## Density, maximum atomic spin moment and mean nearest-neighbour distance of crystals that contain selenium

Below are density, maximum atomic spin moment and mean nearest-neighbour distance for 6 crystals that contain selenium. They come from calculations with HSE06, carried out in VASP 6.6.1.

```
crystal             density (g/cm³)  max. spin moment of an atom (μB)  mean nearest-neighbour distance (Å)
MnBe3Se4 (P-43m)                4.3                             4.438                                2.295
MnBeSe2 (P-4m2)                 4.3                             4.496                                2.342
Mn3BeSe4 (P-43m)                4.3                             4.533                                2.386
Mn5HgSe2S4 (P3m1)               4.3                             4.561                                2.481
MnSe (zinc blende)              4.2                             4.561                                2.581
MgVSe2 (C2/m)                   4.9                             2.640                                2.689
```

On the whole, the density falls as the maximum atomic spin moment rises: where the maximum atomic spin moment is larger, the density is mostly lower.